## Volume per atom and formation energy of crystals of space group C222, calculated values

I computed the volume per atom and formation energy for 10 crystals of space group C222 with PBE, using CP2K, and collect the results in the following table.

| crystal | volume per atom (Å³) | formation energy (eV/atom) |
|---|---|---|
| Ti2NbMoSi8 | 14.18 | −0.533 |
| Ta4Al11Ni | 15.64 | −0.292 |
| Zr2HfSiO8 | 12.94 | −3.136 |
| ZrHf2TaO8 | 13.87 | −3.272 |
| ZnCd3HgTe4Se | 33.93 | −0.433 |
| CdAuPb8 | 31.38 | 0.016 |
| TiNb2Si6 | 14.57 | −0.560 |
| ScGe2Sb3Te4Se4 | 29.75 | −0.285 |
| Zr2WMoSi8 | 15.13 | −0.396 |
| ZrSi2O6 | 17.44 | −2.885 |

The formation energy is highest for CdAuPb8, with 0.016 eV/atom, and lowest for ZrHf2TaO8, with −3.272 eV/atom. In most cases, the crystal with the higher formation energy also has the larger volume per atom. The tendency does not hold for Ti2NbMoSi8 and ZrSi2O6: although the formation energy of Ti2NbMoSi8 (−0.533 eV/atom) is higher than that of ZrSi2O6 (−2.885 eV/atom), the volume per atom of Ti2NbMoSi8 (14.18 Å³) is smaller than that of ZrSi2O6 (17.44 Å³). Comparing Ta4Al11Ni with ZnCd3HgTe4Se gives another exception: although Ta4Al11Ni has the higher formation energy, −0.292 eV/atom against −0.433 eV/atom, its volume per atom (15.64 Å³) is smaller than that of ZnCd3HgTe4Se (33.93 Å³). I average the formation energy separately: −3.098 eV/atom for the 3 crystals that contain oxygen, and −0.355 eV/atom for the rest. Measured volumes are usually slightly smaller than those from PBE, and measured densities correspondingly slightly higher.